## Formation energy and mean nearest-neighbour distance for a set of crystals of four elements

Here are calculated values for 8 crystals of four elements, covering formation energy and mean nearest-neighbour distance, obtained with r2SCAN+rVV10 using VASP 6.6.1. The mean atomic mass is included for reference and follows from the formula, not from any calculation.

```
crystal              formation energy (eV/atom)  mean nearest-neighbour distance (Å)  mean atomic mass (u)
PtIClO8 (R3)                               0.05                                 1.69                  44.1
CuAgSi4N6 (P-6m2)                         -0.68                                 1.74                  30.6
Ba2ZrTaO6 (Fm-3m)                         -3.49                                 2.21                  64.3
TaCoNiSi2 (I-4m2)                         -0.47                                 2.33                  70.9
AlGaAg2S4 (I-4)                           -0.81                                 2.33                  55.1
HfCo2MoSi2 (Pmn2_1)                       -0.66                                 2.38                  74.7
NbWMo2Se8 (P-6m2)                         -0.76                                 2.55                  91.7
TaSn3SeS7 (P3m1)                          -0.69                                 2.56                  70.0
```

The mean nearest-neighbour distance is largest for TaSn3SeS7, at 2.56 Å, and smallest for PtIClO8, at 1.69 Å. There is a general tendency for the mean atomic mass to be higher where the mean nearest-neighbour distance is larger, with some exceptions. One pair that goes against the trend is TaSn3SeS7 and HfCo2MoSi2. The mean nearest-neighbour distance is 2.56 Å for TaSn3SeS7 and 2.38 Å for HfCo2MoSi2, while the mean atomic mass is 70.0 u and 74.7 u, so the mean atomic mass of TaSn3SeS7 is lower despite its larger mean nearest-neighbour distance.